Crystals of space group P-6m2: volume per atom and density

We report here the volume per atom and density of 8 crystals of space group P-6m2, as calculated at the LDA level in the unnamed plane-wave code. The mean atomic mass is not a calculated quantity but follows directly from the chemical formula.

```json
[
  {"crystal": "AlB3P4", "volume per atom (Å³)": 17.5, "mean atomic mass (u)": 23, "density (g/cm³)": 2.17},
  {"crystal": "AlB2As3", "volume per atom (Å³)": 17.2, "mean atomic mass (u)": 46, "density (g/cm³)": 4.39},
  {"crystal": "Al2IN", "volume per atom (Å³)": 19.9, "mean atomic mass (u)": 49, "density (g/cm³)": 4.06},
  {"crystal": "ZrMoS4", "volume per atom (Å³)": 18.8, "mean atomic mass (u)": 53, "density (g/cm³)": 4.64},
  {"crystal": "NbWMo2S8", "volume per atom (Å³)": 17.3, "mean atomic mass (u)": 60, "density (g/cm³)": 5.81},
  {"crystal": "TaMo2SnS8", "volume per atom (Å³)": 18.2, "mean atomic mass (u)": 62, "density (g/cm³)": 5.68},
  {"crystal": "Ga2IN", "volume per atom (Å³)": 20.6, "mean atomic mass (u)": 70, "density (g/cm³)": 5.65},
  {"crystal": "In2IN", "volume per atom (Å³)": 26.5, "mean atomic mass (u)": 93, "density (g/cm³)": 5.81}
]
```

The mean atomic mass and the density broadly increase together across the table. Ga2IN and NbWMo2S8 depart from this pattern: with 70 u against 60 u, Ga2IN has the higher mean atomic mass, yet its density of 5.65 g/cm³ is lower than the 5.81 g/cm³ found for NbWMo2S8. The density equals the mean atomic mass divided by the volume per atom. With the mass in u and the volume in Å³, multiplying by 1.6605 gives the density in g/cm³. Separating the table into the 3 crystals that contain aluminium and the others gives mean densities of 3.54 g/cm³ and 5.52 g/cm³ respectively. In the series Al2IN 4.06 g/cm³, Ga2IN 5.65 g/cm³, In2IN 5.81 g/cm³, in which a single element is replaced by the next one down its group, the density increases at each step.